We calculated the volume per atom, density and net spin moment per atom of 7 crystals that contain indium. The calculations used PBE and were run in VASP. The calculations do not give the mean atomic mass. It is derived from the formula of each crystal.

```
crystal            mean atomic mass (u)  volume per atom (Å³)  density (g/cm³)  net moment per atom (μB)
Eu2InHg (Heusler)                154.83                 30.15            8.527                       3.5
InFeCo4NiSb (R3m)                 73.36                 13.21            9.219                       1.0
In2Co3 (P-3m1)                    81.29                 16.09            8.390                       0.8
MnAlInCu (P4mm)                   65.07                 15.27            7.077                       0.7
InCo2Sb (P-6m2)                   88.61                 17.53            8.396                       0.4
VInO3 (R3c)                       42.75                 11.52            6.162                       0.4
InCoAu2Sn (P3m1)                 137.28                 20.95           10.879                       0.3
```

Crystals with a larger volume per atom mostly have a higher mean atomic mass as well. MnAlInCu and InFeCo4NiSb break the tendency. With 15.27 Å³, MnAlInCu has a larger volume per atom than InFeCo4NiSb, which has 13.21 Å³. Yet the mean atomic mass of MnAlInCu, 65.07 u, is lower than that of InFeCo4NiSb, 73.36 u. The volume per atom is largest for Eu2InHg (30.15 Å³) and smallest for VInO3 (11.52 Å³). Volumes from PBE are usually slightly larger than measured ones. As a result, densities come out slightly too low.